For 18 crystals of space group Pm, the table lists density, volume per atom and minimum direct gap. These are calculated values, obtained with PBE in VASP. Just to be clear, the mean atomic masses are not computed results but are simply derived from the formulae.

| crystal | density (g/cm³) | volume per atom (Å³) | mean atomic mass (u) | minimum direct gap (eV) |
|---|---|---|---|---|
| GeSnTe2 | 5.905 | 31.4 | 111.63 | 0.2 |
| Cd8TeSe3S4 | 5.048 | 28.6 | 87.00 | 0.2 |
| Zn4Te2SeS | 5.086 | 25.6 | 78.47 | 0.4 |
| ScGa2BAs4 | 4.606 | 22.3 | 61.86 | 0.3 |
| Hf3Ge3N8 | 6.961 | 14.7 | 61.82 | 1.2 |
| AlGa3As2P2 | 4.186 | 22.2 | 55.99 | 1.1 |
| Ta3B3N8 | 7.189 | 11.3 | 49.10 | 1.4 |
| Al3BAs4 | 3.869 | 21.0 | 48.93 | 0.5 |
| Y3AlGa3InN8 | 5.213 | 14.5 | 45.61 | 1.6 |
| HfSi2N4 | 5.582 | 12.4 | 41.53 | 2.5 |
| Si7Sn | 2.967 | 22.1 | 39.41 | 0.2 |
| Y2GaBN4 | 5.326 | 12.3 | 39.30 | 2.0 |
| ZrSi2Ge3N8 | 4.444 | 12.7 | 34.10 | 2.2 |
| YAl3N4 | 3.794 | 12.4 | 28.23 | 2.9 |
| TiSiC2 | 3.510 | 11.8 | 24.99 | 1.3 |
| Al2BAsN4 | 4.159 | 9.8 | 24.47 | 2.4 |
| Li6WSiO8 | 3.635 | 10.9 | 23.85 | 3.3 |
| KLiH2O2 | 1.650 | 13.4 | 13.34 | 3.0 |

There is a general tendency for the mean atomic mass to be higher where the density is higher. Take Y2GaBN4 and AlGa3As2P2, which do not fit: the density of Y2GaBN4 is higher (5.326 g/cm³, against 4.186 g/cm³ for AlGa3As2P2), whilst its mean atomic mass is lower (39.30 u, against 55.99 u).

The lower density of AlGa3As2P2 despite its heavier atoms comes down to volume. Each atom occupies 22.2 Å³, while in Y2GaBN4 the figure is 12.3 Å³. Ta3B3N8 is another exception: its density is higher than that of Cd8TeSe3S4 (7.189 g/cm³ against 5.048 g/cm³), yet its mean atomic mass is lower (49.10 u against 87.00 u). The heavier atoms in Cd8TeSe3S4 are outweighed by the room they take up. The volume per atom is 28.6 Å³, against 11.3 Å³ for Ta3B3N8, which is why Cd8TeSe3S4 ends up the less dense. Ta3B3N8 has the highest density in the table, at 7.189 g/cm³, and KLiH2O2 the lowest, at 1.650 g/cm³.

Measured volumes are usually a little smaller than those from PBE, which means its densities run slightly low.